Below are the surface energy and mean nearest-neighbour distance of 9 films with (100) faces that contain molybdenum. All values were calculated at the PET-OMAD-S level with UPET.

```json
[
  {"crystal": "Ni3Mo(100)", "crystal structure": "Pmmn", "film": "8.4 Å", "surface energy (J/m²)": 2.46, "mean nearest-neighbour distance (Å)": 2.454},
  {"crystal": "WMoSi4(100)", "crystal structure": "C2/m", "film": "3.9 Å", "surface energy (J/m²)": 2.44, "mean nearest-neighbour distance (Å)": 2.546},
  {"crystal": "WMoC2(100)", "crystal structure": "Imm2", "film": "4.4 Å", "surface energy (J/m²)": 3.83, "mean nearest-neighbour distance (Å)": 2.070},
  {"crystal": "Al4RuMo(100)", "crystal structure": "Cmmm", "film": "6.8 Å", "surface energy (J/m²)": 1.85, "mean nearest-neighbour distance (Å)": 2.610},
  {"crystal": "MoP2(100)", "crystal structure": "C2/m", "film": "7.4 Å", "surface energy (J/m²)": 1.72, "mean nearest-neighbour distance (Å)": 2.402},
  {"crystal": "TiMoC(100)", "crystal structure": "I-4m2", "film": "8.5 Å", "surface energy (J/m²)": 2.22, "mean nearest-neighbour distance (Å)": 2.034},
  {"crystal": "Ta2WMo2(100)", "crystal structure": "C2/m", "film": "6.5 Å", "surface energy (J/m²)": 3.17, "mean nearest-neighbour distance (Å)": 2.618},
  {"crystal": "MoAs2(100)", "crystal structure": "C2/m", "film": "11.8 Å", "surface energy (J/m²)": 1.29, "mean nearest-neighbour distance (Å)": 2.536},
  {"crystal": "W2MoSi4Ge2(100)", "crystal structure": "Fmm2", "film": "6.9 Å", "surface energy (J/m²)": 2.02, "mean nearest-neighbour distance (Å)": 2.565}
]
```

Within this table, knowing the mean nearest-neighbour distance of a crystal tells one little about its surface energy.